Films that contain cobalt: surface energy and maximum atomic spin moment

For 8 films that contain cobalt, surface energy and maximum atomic spin moment were calculated with PBE in Quantum ESPRESSO and are tabulated below.

| crystal | crystal structure | film | surface energy (J/m²) | max. spin moment of an atom (μB) |
|---|---|---|---|---|
| CoCuAg(010) | P2_1/m | 4.0 Å | 1.30 | 1.940 |
| AlCoCu(11-20) | P3m1 | 6.7 Å | 1.43 | 1.641 |
| Al2CoCuRu2(100) | Cmmm | 4.1 Å | 2.05 | 1.584 |
| VAlCoCu(110) | P4mm | 3.9 Å | 1.81 | 0.002 |
| CoCu(100) | C2/m | 12.3 Å | 1.55 | 1.765 |
| FeCo(110) | CsCl type | 6.0 Å | 2.30 | 2.909 |
| AlCo2Cu2(001) | I4/mmm | 14.6 Å | 1.54 | 0.951 |
| BaCo2As2(101) | I4/mmm | 3.8 Å | 0.87 | 0.882 |

The maximum atomic spin moment appears unrelated to the surface energy within this set. Crystals that contain aluminium (4 in total) average 1.044 μB in maximum atomic spin moment, the others 1.874 μB. The maximum atomic spin moment is largest for FeCo(110), at 2.909 μB, and smallest for VAlCoCu(110), at 0.002 μB.